For this table I ran GPAW with PBEsol on 16 crystals of two elements and took their mean nearest-neighbour distance, density of states near the Fermi level and formation energy from the output.

| crystal | structure | mean nearest-neighbour distance (Å) | DOS within 0.2 eV of the Fermi level (states/eV per atom) | formation energy (eV/atom) |
|---|---|---|---|---|
| ZnHg3 | Fm-3m | 3.0336 | 0.308 | 0.1037 |
| Cd2Pb | antifluorite | 3.0076 | 0.316 | 0.1771 |
| LiAl7 | P-6m2 | 2.8422 | 0.379 | −0.0004 |
| AgIr3 | P4/mmm | 2.6795 | 0.744 | 0.2086 |
| HfSi | rock salt | 2.6540 | 0.272 | −0.5970 |
| CoPt | NiAs type | 2.6195 | 1.013 | −0.0044 |
| Mn3Zn | I4/mmm | 2.5402 | 0.916 | 0.0961 |
| Ta2Se5 | Cmmm | 2.4908 | 0.582 | −0.3619 |
| Fe3Si | P6_3/mmc | 2.4633 | 1.152 | −0.2953 |
| Co2Cu | P-3m1 | 2.4207 | 0.733 | 0.0761 |
| Al3Co2 | C2/m | 2.3819 | 0.533 | −0.3651 |
| Nb2S5 | I4/mmm | 2.3117 | 0.444 | −0.5109 |
| CoSi | NiAs type | 2.3026 | 0.500 | −0.4363 |
| Si7C | Cm | 2.1374 | 0.104 | 0.2004 |
| Ru2B3 | P6_3/mmc | 2.0437 | 0.201 | −0.3557 |
| RhO2 | rutile | 1.9466 | 0.604 | −0.8172 |

The spread in density of states near the Fermi level is set by Fe3Si, at 1.152 states/eV per atom, and Si7C, at 0.104 states/eV per atom. In this table, mean nearest-neighbour distance does not follow density of states near the Fermi level in any consistent direction.